**Maximum atomic spin moment and Fermi velocity in a set of crystals that contain ruthenium**

This table covers maximum atomic spin moment and Fermi velocity for 6 crystals that contain ruthenium. The numbers come from calculations. They were run in the unnamed code with r2SCAN. A separate method was used for the structures. They were relaxed with PBE first.

```
crystal           max. spin moment of an atom (μB)  mean Fermi velocity (×10⁵ m/s)
Fe2NiRu (P4/mmm)                               3.2                             2.5
CoNi2Ru (C2/m)                                 1.9                             3.0
MnCoRu2 (Imm2)                                 3.2                             3.0
CuAuPtRu (Pmm2)                                1.2                             3.4
NiAgRu (Fmm2)                                  1.2                             4.1
MnRu3 (Cmmm)                                   3.4                             4.9
```

The top value of the Fermi velocity belongs to MnRu3: 4.9 ×10⁵ m/s. The bottom value belongs to Fe2NiRu: 2.5 ×10⁵ m/s. In this set, the maximum atomic spin moment does not follow the Fermi velocity in any clear way.